**Calculated effective electron mass and density for crystals of two elements**

For 10 crystals of two elements, the effective electron mass and density were calculated with optB88-vdW, using SIESTA. The results are collected in the table that follows.

| crystal | structure | electron mass (mₑ) | density (g/cm³) |
|---|---|---|---|
| CaO2 | I4/mmm | 1.5 | 3.230 |
| SbF5 | P6_3/mmc | 0.7 | 4.022 |
| Ta2O5 | Pmm2 | 0.6 | 8.292 |
| WS2 | P6_3/mmc | 0.6 | 7.441 |
| PbCl2 | fluorite | 0.5 | 5.295 |
| CaCl2 | fluorite | 0.9 | 2.454 |
| BaO2 | I4/mmm | 0.6 | 5.547 |
| SiO2 | Pccn | 0.5 | 2.413 |
| SrO2 | I4/mmm | 1.0 | 4.635 |
| KI | rock salt | 0.3 | 3.244 |

Among these crystals, CaO2 has the largest effective electron mass, at 1.5 mₑ, and KI the smallest, at 0.3 mₑ. Within this set, density and effective electron mass vary without an evident link.